The lattice parameter a, density and formation energy of 6 crystals of space group Pmmn were calculated with PET-MAD-S 1.6+D3(BJ) in UPET and are tabulated below. The column for mean atomic mass reflects the formula alone, not the calculations.

| crystal | a (Å) | density (g/cm³) | formation energy (eV/atom) | mean atomic mass (u) |
|---|---|---|---|---|
| WMoSe4 | 3.3038 | 7.93 | -0.69 | 99 |
| Na4SeS | 4.6477 | 2.37 | -1.32 | 34 |
| TiIN | 3.5287 | 5.11 | -1.52 | 63 |
| Sc4AlGaN6 | 3.0709 | 4.79 | -1.78 | 30 |
| CaCdF4 | 3.8180 | 4.83 | -3.42 | 38 |
| CaMgF4 | 3.7610 | 3.36 | -3.98 | 23 |

CaMgF4 has the lowest formation energy (-3.98 eV/atom), and WMoSe4 the highest (-0.69 eV/atom). A higher formation energy tends to go with a higher mean atomic mass. The tendency does not hold for Na4SeS and TiIN: the formation energy of Na4SeS is higher (-1.32 eV/atom against -1.52 eV/atom), while its mean atomic mass is lower (34 u against 63 u).